### Crystals that contain nickel: calculated density and volume per atom

For 11 crystals that contain nickel, the density and volume per atom listed here were calculated with rigid-ion Morse, using LAMMPS. As for the mean atomic mass, it follows from the formula and involves no calculation.

| crystal | structure | density (g/cm³) | mean atomic mass (u) | volume per atom (Å³) |
|---|---|---|---|---|
| ZnNi3O4 | R-3m | 6.922 | 38.2 | 9.159 |
| ZnNi4O5 | Immm | 6.888 | 38.0 | 9.165 |
| ZnNi4O5 | C2/m | 6.887 | 38.0 | 9.166 |
| CoNi3O4 | Cmmm | 6.691 | 37.4 | 9.276 |
| CoNi2O3 | P-3m1 | 6.672 | 37.4 | 9.305 |
| CoNiO2 | R-3m | 6.634 | 37.4 | 9.363 |
| TiCoNiSnO6 | R3 | 5.781 | 38.0 | 10.921 |
| TiNi4SnO8 | F-43m | 5.721 | 37.8 | 10.974 |
| TiNi4GeO8 | F-43m | 5.536 | 34.5 | 10.354 |
| TiNiO3 | R3c | 5.052 | 30.9 | 10.161 |
| Mg3NiO4 | Pm-3m | 4.300 | 24.5 | 9.441 |

In general, a higher density goes with a smaller volume per atom, though not in every case. One exception is TiCoNiSnO6: its density is higher than that of Mg3NiO4 (5.781 g/cm³ against 4.300 g/cm³), yet its volume per atom, 10.921 Å³, is larger than that of Mg3NiO4, 9.441 Å³. Heavier atoms explain why TiCoNiSnO6 is denser than Mg3NiO4: its mean atomic mass is 38.0 u, against 24.5 u, while its volume per atom is the larger. Between ZnNi3O4 and TiNi4SnO8 lies the full spread in volume per atom, from 9.159 Å³ to 10.974 Å³.